# Fermi velocity and density of states near the Fermi level of crystals that contain magnesium: calculated values

For 14 crystals that contain magnesium, the Fermi velocity and density of states near the Fermi level were calculated with PBE, using CP2K 2026.2. The results are collected in the following table. All structures used here had first been relaxed with PBEsol. The mean atomic mass was derived from the formula of each crystal rather than from the calculations.

```
crystal,structure,mean Fermi velocity (×10⁵ m/s),DOS within 0.2 eV of the Fermi level (states/eV per atom),mean atomic mass (u)
MgCuBi,half-Heusler,8.28,0.2,99
MgAg3,I4/mmm,13.42,0.3,87
MgAg,CsCl type,12.90,0.3,66
MgZnAgSi,F-43m,9.46,0.4,56
MgZnAgPb,F-43m,10.98,0.5,101
MgCdAgSn,F-43m,11.04,0.5,91
MgNi2Sn,Heusler,6.47,0.5,65
LuYMgAl,F-43m,3.96,0.6,79
MgNbPBr,Pmm2,3.60,0.6,57
MgVPBr,Pmm2,2.30,0.6,47
MgFeCuMo,P4mm,3.42,0.7,60
MgNiPBr,Pmm2,3.24,0.7,48
MgNbMo2,P2/m,4.14,0.7,77
MgCo,WC type,2.56,1.2,42
```

The density of states near the Fermi level and the Fermi velocity largely ran against each other: a higher density of states near the Fermi level usually came with a lower Fermi velocity. One exception was MgCdAgSn: its density of states near the Fermi level was higher than that of MgCuBi (0.5 states/eV per atom against 0.2 states/eV per atom), yet its Fermi velocity, 11.04 ×10⁵ m/s, was higher than the 8.28 ×10⁵ m/s of MgCuBi. The values of the Fermi velocity spanned the range between MgVPBr, with 2.30 ×10⁵ m/s, and MgAg3, with 13.42 ×10⁵ m/s.